For 6 crystals of space group P4/mmm, the Young's modulus and mean nearest-neighbour distance were computed at the BLYP level in SIESTA 5.4.2 and are listed here. The mean atomic mass in the table was taken from the formula, not calculated.

| crystal | Young's modulus (GPa) | mean nearest-neighbour distance (Å) | mean atomic mass (u) |
|---|---|---|---|
| HfWO4 | 281.52 | 2.184 | 71.1 |
| VIr | 261.19 | 2.705 | 121.6 |
| Cu6PdRhN2 | 151.62 | 2.132 | 61.9 |
| Sc2PBr3 | 73.78 | 2.702 | 60.1 |
| Sc2PI3 | 61.85 | 2.884 | 83.6 |
| Na2Li4HgPb | 26.33 | 3.029 | 60.2 |

As a tendency, a higher Young's modulus went with a smaller mean nearest-neighbour distance in this table. HfWO4 and Cu6PdRhN2 went against the tendency. The Young's modulus was higher for HfWO4 (281.52 GPa) than for Cu6PdRhN2 (151.62 GPa), while the mean nearest-neighbour distance of HfWO4 (2.184 Å) was larger than that of Cu6PdRhN2 (2.132 Å). HfWO4 came out with the highest Young's modulus, 281.52 GPa, while Na2Li4HgPb had the lowest Young's modulus, 26.33 GPa.